### Density, minimum optical phonon frequency, volume per atom and maximum zone-centre phonon frequency without LO shift of crystals of space group R32 that contain oxygen

The table collects SevenNet-0 results from SevenNet 0.13.0 for the density, minimum optical phonon frequency, volume per atom and maximum zone-centre phonon frequency without LO shift of 20 crystals of space group R32 that contain oxygen.

```json
[
  {"crystal": "Au3Pb2Sb3O8", "density (g/cm³)": 9.517, "min. optical phonon at Γ (cm⁻¹)": -226.6, "volume per atom (Å³)": 16.341, "max. phonon at Γ, no LO shift (cm⁻¹)": 362.4},
  {"crystal": "ZrTi2PbO6", "density (g/cm³)": 6.768, "min. optical phonon at Γ (cm⁻¹)": -205.4, "volume per atom (Å³)": 12.026, "max. phonon at Γ, no LO shift (cm⁻¹)": 584.5},
  {"crystal": "YScO3", "density (g/cm³)": 4.489, "min. optical phonon at Γ (cm⁻¹)": 152.7, "volume per atom (Å³)": 13.453, "max. phonon at Γ, no LO shift (cm⁻¹)": 592.4},
  {"crystal": "LaLu2SbO6", "density (g/cm³)": 8.005, "min. optical phonon at Γ (cm⁻¹)": -111.4, "volume per atom (Å³)": 14.657, "max. phonon at Γ, no LO shift (cm⁻¹)": 618.6},
  {"crystal": "YSc2InO6", "density (g/cm³)": 5.041, "min. optical phonon at Γ (cm⁻¹)": -175.0, "volume per atom (Å³)": 12.836, "max. phonon at Γ, no LO shift (cm⁻¹)": 633.8},
  {"crystal": "CeSc2PbO6", "density (g/cm³)": 6.544, "min. optical phonon at Γ (cm⁻¹)": -126.5, "volume per atom (Å³)": 13.530, "max. phonon at Γ, no LO shift (cm⁻¹)": 652.6},
  {"crystal": "LaLuSc2O6", "density (g/cm³)": 6.356, "min. optical phonon at Γ (cm⁻¹)": -158.3, "volume per atom (Å³)": 13.057, "max. phonon at Γ, no LO shift (cm⁻¹)": 664.8},
  {"crystal": "La2ZrPbO6", "density (g/cm³)": 6.381, "min. optical phonon at Γ (cm⁻¹)": -225.8, "volume per atom (Å³)": 17.493, "max. phonon at Γ, no LO shift (cm⁻¹)": 667.0},
  {"crystal": "SrAl2PbO6", "density (g/cm³)": 6.686, "min. optical phonon at Γ (cm⁻¹)": -131.0, "volume per atom (Å³)": 11.047, "max. phonon at Γ, no LO shift (cm⁻¹)": 687.5},
  {"crystal": "SrSc2SnO6", "density (g/cm³)": 4.853, "min. optical phonon at Γ (cm⁻¹)": -184.1, "volume per atom (Å³)": 13.421, "max. phonon at Γ, no LO shift (cm⁻¹)": 688.7},
  {"crystal": "SrSc2ZrO6", "density (g/cm³)": 4.665, "min. optical phonon at Γ (cm⁻¹)": -242.8, "volume per atom (Å³)": 12.982, "max. phonon at Γ, no LO shift (cm⁻¹)": 710.5},
  {"crystal": "SrHfGa2O6", "density (g/cm³)": 7.273, "min. optical phonon at Γ (cm⁻¹)": -244.1, "volume per atom (Å³)": 11.451, "max. phonon at Γ, no LO shift (cm⁻¹)": 712.7},
  {"crystal": "LaDyAl2O6", "density (g/cm³)": 6.957, "min. optical phonon at Γ (cm⁻¹)": -95.8, "volume per atom (Å³)": 10.774, "max. phonon at Γ, no LO shift (cm⁻¹)": 730.9},
  {"crystal": "LaLuAl2O6", "density (g/cm³)": 7.235, "min. optical phonon at Γ (cm⁻¹)": -128.0, "volume per atom (Å³)": 10.645, "max. phonon at Γ, no LO shift (cm⁻¹)": 733.9},
  {"crystal": "LuAl2FeO6", "density (g/cm³)": 6.485, "min. optical phonon at Γ (cm⁻¹)": -239.1, "volume per atom (Å³)": 9.749, "max. phonon at Γ, no LO shift (cm⁻¹)": 736.3},
  {"crystal": "HfAl2PbO6", "density (g/cm³)": 8.347, "min. optical phonon at Γ (cm⁻¹)": -231.2, "volume per atom (Å³)": 10.656, "max. phonon at Γ, no LO shift (cm⁻¹)": 779.5},
  {"crystal": "CsLiNb2O6", "density (g/cm³)": 5.164, "min. optical phonon at Γ (cm⁻¹)": -263.9, "volume per atom (Å³)": 13.558, "max. phonon at Γ, no LO shift (cm⁻¹)": 813.0},
  {"crystal": "RbLiNb2O6", "density (g/cm³)": 4.798, "min. optical phonon at Γ (cm⁻¹)": -233.6, "volume per atom (Å³)": 12.952, "max. phonon at Γ, no LO shift (cm⁻¹)": 844.0},
  {"crystal": "KLiNb2O6", "density (g/cm³)": 4.326, "min. optical phonon at Γ (cm⁻¹)": -216.5, "volume per atom (Å³)": 12.585, "max. phonon at Γ, no LO shift (cm⁻¹)": 861.5},
  {"crystal": "TaNbH2O6", "density (g/cm³)": 6.770, "min. optical phonon at Γ (cm⁻¹)": -1667.2, "volume per atom (Å³)": 9.122, "max. phonon at Γ, no LO shift (cm⁻¹)": 1500.4}
]
```

Au3Pb2Sb3O8 has the highest density in the table (9.517 g/cm³), and KLiNb2O6 has the lowest density (4.326 g/cm³). We find no clear connection between the density and the volume per atom of these crystals. The density equals the mean atomic mass divided by the volume per atom. With the mass in u and the volume in Å³, multiplying by 1.6605 gives the density in g/cm³. Close agreement in density, 6.544 g/cm³ for CeSc2PbO6 and 6.485 g/cm³ for LuAl2FeO6, comes with a clear difference in volume per atom, 13.530 Å³ and 9.749 Å³. In the phonon table, we report imaginary frequencies as negative values. Any such value means that the structure is unstable in the given form.